### Table of density and mean nearest-neighbour distance for crystals of space group C2/m that contain oxygen

The table lists the density and mean nearest-neighbour distance of 10 crystals of space group C2/m that contain oxygen, calculated with PET-MAD-S 1.6 in UPET.

```
crystal    density (g/cm³)  mean nearest-neighbour distance (Å)
TiO                  4.981                                 2.04
WPb2O5               7.999                                 1.98
MoPb2O5              7.006                                 1.97
NbInO4               5.266                                 1.94
NbGaO4               5.033                                 1.88
MgTiCu2O4            4.816                                 1.87
NbAlO4               4.327                                 1.86
In2Ge2O7             5.668                                 1.82
Al2O3                3.617                                 1.79
V2Zn2O7              4.307                                 1.76
```

- Of the crystals in the table, WPb2O5 has the highest density (7.999 g/cm³) and Al2O3 has the lowest density (3.617 g/cm³).
- There is a general trend in the table. When the mean nearest-neighbour distance is larger, the density is in most cases higher as well.
- An exception can be seen in TiO and In2Ge2O7. With a mean nearest-neighbour distance of 2.04 Å against 1.82 Å, TiO has the larger mean nearest-neighbour distance, and still its density is lower: 4.981 g/cm³ against 5.668 g/cm³ for In2Ge2O7.